This entry records calculated bulk modulus and estimated Vickers hardness for 7 crystals of two elements. All values were obtained with SevenNet-l3i5 as implemented in SevenNet.

```
crystal             bulk modulus (GPa)  estimated Vickers hardness (GPa)
BP (zinc blende)                   138                                 8
SnC (zinc blende)                  129                                10
Si9C (I-4m2)                       100                                 7
Si7C (Pmm2)                         94                                 7
SiGe (Imm2)                         78                                 6
AlAs (zinc blende)                  64                                 5
Si7Sn9 (P3m1)                       51                                 3
```

In most cases, a crystal with a higher estimated Vickers hardness also has a higher bulk modulus. Comparing SnC with BP gives a counterexample. The estimated Vickers hardness is higher for SnC (10 GPa against 8 GPa), while the bulk modulus is lower (129 GPa against 138 GPa). The highest bulk modulus in the table belongs to BP, at 138 GPa. The lowest belongs to Si7Sn9, at 51 GPa. Of the crystals in the table, 4 contain silicon. Their mean bulk modulus is 81 GPa, while that of the other crystals is 110 GPa.